# Calculated band gaps of crystals that contain oxygen

Listed below are the band gaps of 14 crystals that contain oxygen, as calculated with PBEsol in FLEUR. The column for mean atomic mass comes straight from the formula of each crystal, not from the calculations.

```
crystal	structure	mean atomic mass (u)	band gap (eV)
RbLuO2	R-3m	73.11	3.252
HfCrNO	R3m	65.12	0.000
CdO	rock salt	64.20	0.000
Sr2PbO4	Pbam	63.78	1.481
TiAl2Bi3O9	P4/mmm	58.18	0.000
AgSbO3	R-3	55.53	0.000
Sr2CeSnO6	P4/mmm	53.01	2.400
Ba2CoCuO6	P-3m1	49.31	0.000
LaScO3	Pnma	46.37	3.926
RbNbO3	Amm2	45.27	2.152
AlInCu2O4	C2/m	41.61	0.953
BaSr2Ti3O9	P4/mmm	40.01	1.812
TiO2	I4_1/amd	26.62	2.096
TiAlO3	R-3	24.57	0.000
```

Of the entries, 3 contain aluminium. Their mean band gap is 0.318 eV, while the remaining crystals average 1.556 eV. In this table, band gap and mean atomic mass show no clear relation.